This table records the calculated density of states near the Fermi level and maximum shift of a host atom for 8 hydrogen interstitials. All calculations were done with PBE in Quantum ESPRESSO 7.5.

| crystal | crystal structure | defect | DOS within 0.4 eV of the Fermi level (states/eV per atom) | max. shift of a host atom (Å) |
|---|---|---|---|---|
| LaAu2 | Imma | H interstitial, cell of 25 atoms | 0.691 | 0.075 |
| ZrTiN2 | P4/mmm | H interstitial, cell of 33 atoms | 0.411 | 0.197 |
| WMoN2 | P6_3/mmc | H interstitial, cell of 33 atoms | 0.398 | 0.094 |
| Nb2AlC | P6_3/mmc | H interstitial, cell of 33 atoms | 0.360 | 0.076 |
| Co | I4/mmm | H interstitial, +2.4% biaxial strain in the (001) plane, cell of 28 atoms | 1.116 | 0.061 |
| Zr | hcp | H interstitial, cell of 37 atoms | 1.122 | 0.032 |
| ZrN | rock salt | H interstitial, cell of 33 atoms | 0.315 | 0.135 |
| Mo3Si | Pm-3n | H interstitial, cell of 33 atoms | 0.489 | 0.119 |

Of the crystals in the table, the H interstitial in ZrTiN2 had the largest maximum shift of a host atom, at 0.197 Å, and the H interstitial in Zr the smallest maximum shift of a host atom, at 0.032 Å. On the whole, the density of states near the Fermi level was lower where the maximum shift of a host atom was larger, although the tendency was not strict. Against this tendency, the H interstitial in ZrTiN2 had a larger maximum shift of a host atom than the H interstitial in Nb2AlC (0.197 Å against 0.076 Å) but a density of states near the Fermi level that was higher (0.411 states/eV per atom against 0.360 states/eV per atom). Among the crystals in the table, 3 contain nitrogen. Their mean maximum shift of a host atom came to 0.142 Å, while the remaining crystals averaged 0.073 Å.